Quantum ESPRESSO calculations with PBE gave the lattice parameter a and band gap of the 8 crystals of space group P6_3mc that contain sulfur tabulated below.

| crystal | a (Å) | band gap (eV) |
|---|---|---|
| MgS | 4.0343 | 3.37 |
| ZnS | 3.8450 | 2.04 |
| CdZnS2 | 4.0107 | 1.28 |
| CdPbSeS | 4.1840 | 1.13 |
| ZnHgS2 | 4.0238 | 0.35 |
| TaAgS2 | 3.3479 | 0.00 |
| HgS | 4.2432 | 0.00 |
| TaCuS2 | 3.3704 | 0.00 |

HgS has the largest lattice parameter a in the table (4.2432 Å), TaAgS2 the smallest lattice parameter a (3.3479 Å). The band gap shows no clear dependence on the lattice parameter a in these data. The lattice parameter a of MgS (4.0343 Å) nearly matches that of ZnHgS2 (4.0238 Å), while the band gap differs clearly, 3.37 eV against 0.35 eV.